VASP was used to calculate the gap between filled and empty levels and maximum atomic spin moment of 10 point defects in crystals that contain zinc with HSE06, and the results were entered in the table. The crystal structures had been relaxed beforehand with r2SCAN.

```
crystal,crystal structure,defect,gap between filled and empty levels (eV),max. spin moment of an atom (μB)
CaZnF4,I4_1/a,"Cu interstitial, cell of 25 atoms",1.040,0.2
MgZn5Te3S3,P3m1,"Zn-on-Te antisite (site 3 of 3), cell of 36 atoms",0.000,0.2
MgZnSe2,P3m1,"As-doped, cell of 36 atoms",0.430,0.2
ZnI2,–,"S-doped, sheet, cell of 36 atoms",1.458,0.5
ScZnGaO4,R3m,"Zn vacancy, cell of 27 atoms",1.364,0.5
MgZn3O4,Pmc2_1,6.25% N,1.822,0.6
Mg2ZnO3,P-6m2,8.33% Cu,3.604,0.7
TiZnO3,R3c,"Cu-doped, cell of 40 atoms",3.401,0.8
KZn2BBr2O3,R32,"B vacancy, cell of 35 atoms",1.067,0.8
ZnGeN2,Pna2_1,"V-doped, cell of 32 atoms",2.516,1.0
```

Divided into the 5 crystals that contain oxygen and the remaining ones, the table gave mean values of maximum atomic spin moment of 0.7 μB and 0.4 μB. Crystals with a larger gap between filled and empty levels tended to have a larger maximum atomic spin moment as well. Not every crystal followed this tendency. MgZn3O4 with 6.25% N, with a gap between filled and empty levels of 1.822 eV, had a larger gap between filled and empty levels than the B vacancy in KZn2BBr2O3 (1.067 eV), yet its maximum atomic spin moment of 0.6 μB was smaller than the 0.8 μB of the B vacancy in KZn2BBr2O3.